**Table of defect formation energy and gap between filled and empty levels for point defects in crystals that contain germanium**

For 9 point defects in crystals that contain germanium, defect formation energy and gap between filled and empty levels were calculated with PBEsol using Quantum ESPRESSO and are tabulated below.

```
crystal,crystal structure,defect,defect formation energy (eV),gap between filled and empty levels (eV)
SiGeO4,Cmmm,"O vacancy (next to 2 Ge and 1 Si), −1.5% biaxial strain in the (001) plane, cell of 23 atoms",5.0,2.11
Si4Ge,R3m,"Ge vacancy (site 1 of 2), cell of 29 atoms",3.4,0.00
Si3Ge,C2/m,"Si vacancy (next to 2 Ge and 2 Si), cell of 31 atoms",3.2,0.00
Co2SiGe,P2_1,"Si-on-Co antisite (next to 6 Co, 3 Ge and 4 Si), cell of 32 atoms",3.2,0.00
Ge3N4,P31c,"N vacancy (site 1 of 4), cell of 27 atoms",2.9,0.00
Si3Ge7,R3m,"Si vacancy (site 3 of 3), cell of 29 atoms",2.6,0.00
Ge3Te2S,Cm,"S-on-Ge antisite (site 3 of 3), cell of 24 atoms",1.2,0.00
Ge3Sn2Te2Se3,Cm,"Ge vacancy (site 1 of 3), cell of 29 atoms",0.5,0.00
Si3Ge5,P3m1,"O interstitial, cell of 49 atoms",-2.0,0.13
```

Across the table, gap between filled and empty levels and defect formation energy vary without a clear relation. At 5.0 eV, the defect formation energy of the O vacancy in SiGeO4 is the highest defect formation energy in the table. At -2.0 eV, that of the O interstitial in Si3Ge5 is the lowest defect formation energy. The energies given are for neutral defects, taking the pure elements as the source and sink of atoms.